For 13 films with (11-20) faces, the table reports mean nearest-neighbour distance and surface energy. All entries come from PET-OMAD-S calculations run in UPET 0.3.1.

| crystal | crystal structure | film | mean nearest-neighbour distance (Å) | surface energy (J/m²) |
|---|---|---|---|---|
| Re(11-20) | hcp | 9.7 Å | 2.5890 | 3.46 |
| CdTe(11-20) | wurtzite | 11.7 Å | 2.7731 | 0.23 |
| InAg2Au(11-20) | P3m1 | 7.5 Å | 2.7662 | 0.77 |
| AlInP2(11-20) | R3m | 6.1 Å | 2.3868 | 0.85 |
| YSc(11-20) | WC type | 10.3 Å | 3.2311 | 1.07 |
| AlGa4P5(11-20) | R3m | 5.8 Å | 2.3295 | 0.95 |
| MgSe(11-20) | wurtzite | 8.4 Å | 2.5166 | 0.44 |
| CuAuSn2(11-20) | P-3m1 | 8.5 Å | 2.6372 | 0.86 |
| IrRu(11-20) | R-3m | 8.1 Å | 2.5736 | 3.22 |
| SnTeSe(11-20) | P3m1 | 4.1 Å | 2.7526 | 0.38 |
| Li2CdGe2Sn(11-20) | R3m | 4.5 Å | 2.6701 | 0.55 |
| AuPd(11-20) | R-3m | 9.8 Å | 2.7351 | 1.59 |
| ZnHgTeSe(11-20) | R3m | 6.4 Å | 2.5300 | 0.17 |

Re(11-20) has the highest surface energy in the table, at 3.46 J/m², and ZnHgTeSe(11-20) the lowest, at 0.17 J/m². No clear relation between mean nearest-neighbour distance and surface energy appears in this table. Mean surface energy: 0.26 J/m² for the 3 crystals that contain tellurium, 1.38 J/m² for the others.